Computed formation energy and volume per atom for a set of crystals of space group P-62m

The table below collects the formation energy and volume per atom of 21 crystals of space group P-62m, all of which were calculated with SevenNet-0 in SevenNet 0.13.0.

\begin{tabular}{lrr}
\hline
crystal & formation energy (eV/atom) & volume per atom (Å³) \\
\hline
TaNb5N6 & -1.0179 & 10.92 \\
Ca2AsH3O6 & -1.6679 & 11.25 \\
Mn2P & -0.5399 & 11.62 \\
TaC & -0.2212 & 12.14 \\
CrCoAs & -0.2427 & 13.04 \\
CrFeAs & -0.1825 & 13.05 \\
V10Si3Ge3 & -0.4307 & 13.72 \\
Ti6Si2B & -0.7174 & 14.73 \\
TiWSi & -0.5809 & 15.27 \\
Pt6SiGe2 & -0.4568 & 15.62 \\
ScCuSi & -0.6853 & 15.63 \\
Pt2Ge & -0.3595 & 15.88 \\
ScFeGe & -0.6235 & 15.99 \\
HfRhGe & -0.8861 & 16.67 \\
ScAgSn & -0.4850 & 21.79 \\
YCdPd & -0.7071 & 22.12 \\
SmCdPd & -0.6882 & 22.98 \\
NdCdPd & -0.6761 & 23.55 \\
Li4Te6CO & -0.2366 & 23.94 \\
NaSrP & -0.7944 & 25.59 \\
K5NaSe3 & -0.9844 & 36.93 \\
\hline
\end{tabular}

Of all the crystals listed, K5NaSe3 shows the largest volume per atom (36.93 Å³), while the smallest volume per atom belongs to TaNb5N6 (10.92 Å³). No clear relation between the formation energy and the volume per atom emerges from these results.